### Crystals that contain oxygen: minimum optical phonon frequency, density and maximum zone-centre phonon frequency without LO shift

So we have 7 crystals that contain oxygen. For each, the table shows the minimum optical phonon frequency, density and maximum zone-centre phonon frequency without LO shift, calculated with PBEsol. The code was VASP.

| crystal | min. optical phonon at Γ (cm⁻¹) | density (g/cm³) | max. phonon at Γ, no LO shift (cm⁻¹) |
|---|---|---|---|
| KTlO (C2/m) | 51 | 6.247 | 355.42 |
| MgIr2O4 (spinel) | 127 | 9.673 | 569.77 |
| ZrNbO4 (P-4m2) | 69 | 6.431 | 642.31 |
| InCuO2 (R-3m) | 124 | 6.381 | 655.56 |
| NbCu3O4 (P-43m) | -71 | 4.346 | 692.05 |
| KBe2BO3F2 (R-3c) | 53 | 2.397 | 1297.95 |
| BaCaC2O6 (R-3m) | -105 | 3.561 | 1458.56 |

Put the minimum optical phonon frequency next to the density. Mostly, when one goes up, so does the other. The trend isn't perfect. Compare KBe2BO3F2 with NbCu3O4. Minimum optical phonon frequency: 53 cm⁻¹ and -71 cm⁻¹. Density: 2.397 g/cm³ and 4.346 g/cm³. So KBe2BO3F2 has the higher minimum optical phonon frequency, but its density is lower. The density runs from 2.397 g/cm³ for KBe2BO3F2 up to 9.673 g/cm³ for MgIr2O4.

Let's read the phonon table. Any frequency below zero is an imaginary frequency. When one shows up, this form of the structure is not stable.